# Crystals of space group I4/mmm compared by maximum zone-centre phonon frequency without LO shift and volume per atom

Calculations with PBEsol, run in the unnamed plane-wave code, supplied the maximum zone-centre phonon frequency without LO shift and volume per atom of the 6 crystals of space group I4/mmm collected in the table below.

```
crystal     max. phonon at Γ, no LO shift (cm⁻¹)  volume per atom (Å³)
CdPb2Te2Se                                   160                30.293
InPd4Sn2Sb                                   168                20.170
Co2NiSi6                                     414                12.587
Ti2AlPt                                      352                15.191
NbAl5Ir2                                     381                14.805
Hf2Zn                                        167                19.056
```

Broadly speaking, a higher maximum zone-centre phonon frequency without LO shift goes hand in hand with a smaller volume per atom in this table. Not every crystal follows suit. Although InPd4Sn2Sb exceeds Hf2Zn in maximum zone-centre phonon frequency without LO shift, with 168 cm⁻¹ against 167 cm⁻¹, its volume per atom of 20.170 Å³ is larger than that of Hf2Zn, which is 19.056 Å³. Of all the crystals listed, Co2NiSi6 has the highest maximum zone-centre phonon frequency without LO shift, namely 414 cm⁻¹, and CdPb2Te2Se the lowest, namely 160 cm⁻¹.